### Summary of lattice parameter c and lattice parameter b for crystals of space group P1 that contain carbon

The following table summarises lattice parameter c and lattice parameter b for 6 crystals of space group P1 that contain carbon. The values were computed in Quantum ESPRESSO at the PBEsol level.

| crystal | c (Å) | b (Å) |
|---|---|---|
| SiGe2CN4O2 | 5.124 | 5.1216 |
| GeCO4 | 6.362 | 6.1522 |
| HfSiCO6 | 5.261 | 5.0344 |
| SiGeC2O8 | 6.342 | 6.1456 |
| SiP2C | 7.695 | 6.4383 |
| SiCO4 | 6.179 | 6.1160 |

At the ends of the range of the lattice parameter b stand SiP2C (6.4383 Å) and HfSiCO6 (5.0344 Å). A general tendency is seen: as the lattice parameter c becomes larger, the lattice parameter b mostly becomes larger too. The tendency does not hold for HfSiCO6 compared with SiGe2CN4O2. With lattice parameter c values of 5.261 Å and 5.124 Å, their lattice parameters b are 5.0344 Å and 5.1216 Å, so the lattice parameter b of HfSiCO6 is smaller. Some of the crystals considered exist only on paper. Calculations of this kind do not settle whether all of them can be made.